The data set contains 12 films with (010) faces. For each, the minimum direct gap, electron affinity and ionisation energy were calculated with PBE, using VASP 6.6.1. Before the present calculations, each structure was relaxed with PBEsol.

| crystal | crystal structure | film | minimum direct gap (eV) | electron affinity (eV) | ionisation energy (eV) |
|---|---|---|---|---|---|
| SiO2(010) | Pna2_1 | 10.6 Å | 3.801 | 4.24 | 8.010 |
| CaF2(010) | Pnma | 7.1 Å | 6.612 | 1.27 | 7.861 |
| GaInS3(010) | Cc | 13.3 Å | 1.589 | 4.37 | 5.954 |
| Al5InP6(010) | Cm | 5.9 Å | 0.516 | 5.12 | 5.641 |
| PdS2(010) | Pbca | 5.6 Å | 0.828 | 4.81 | 5.505 |
| Al5InAs6(010) | Cm | 6.1 Å | 0.417 | 5.00 | 5.305 |
| Al2GaAs3(010) | Imm2 | 12.1 Å | 1.567 | 4.17 | 5.153 |
| AlGa2As3(010) | Imm2 | 18.1 Å | 1.194 | 4.19 | 5.056 |
| AlGaIn2As4(010) | Cm | 10.4 Å | 0.982 | 4.15 | 4.976 |
| ScGe2SbTe5(010) | Cm | 11.9 Å | 0.849 | 3.86 | 4.670 |
| Li3AuS2(010) | Ibam | 5.6 Å | 2.446 | 1.86 | 4.304 |
| HfO2(010) | P2_1/c | 10.3 Å | 1.761 | 1.87 | 3.630 |

Across the table, the minimum direct gap mostly falls as the electron affinity rises, though not in every case. One case that departs from this is SiO2(010), whose electron affinity of 4.24 eV exceeds the 3.86 eV of ScGe2SbTe5(010), while its minimum direct gap of 3.801 eV is larger than the 0.849 eV of ScGe2SbTe5(010). The mean electron affinity is 4.66 eV for the 4 crystals that contain indium and 3.28 eV for the rest of the table.